For 10 point defects in crystals that contain germanium, we calculated the change in volume per atom and distance to the site's neighbours. The calculations used PBE and were carried out in Quantum ESPRESSO.

| crystal | crystal structure | defect | change in volume (%) | mean distance to neighbours (Å) |
|---|---|---|---|---|
| Si4GeC5 | Cm | As-doped, cell of 30 atoms | 4.86 | 2.253 |
| Si5GeN8 | R-3m | 12.5% C | 2.21 | 1.942 |
| Mg2Ge | antifluorite | In-doped, cell of 24 atoms | 1.22 | 2.836 |
| LaAuGe | P6_3mc | 25% Al | 0.85 | 2.630 |
| GePb | zinc blende | As-doped, cell of 32 atoms | 0.73 | 2.841 |
| Hf2NiPtGe2 | P-4m2 | Cu-doped, cell of 24 atoms | 0.47 | 2.606 |
| Hf3GeO8 | P-43m | 8.33% Zr | 0.13 | 2.237 |
| SiGe15 | Pm | 6.67% P | -0.42 | 2.450 |
| LaAl2Ge2 | P-3m1 | Si-doped, cell of 30 atoms | -0.45 | 2.538 |
| GeSn4C3 | P-43m | 12.5% Ga | -3.01 | 2.214 |

Knowing the distance to the site's neighbours of a crystal here says little about its change in volume per atom. On average, the distance to the site's neighbours is 2.215 Å for the 3 crystals that contain silicon. For the rest, it is 2.557 Å. Take As-doped Si4GeC5 and Hf3GeO8 with 8.33% Zr. Their distance to the site's neighbours is almost equal, at 2.253 Å and 2.237 Å. Yet the change in volume per atom is 4.86 % for one and 0.13 % for the other.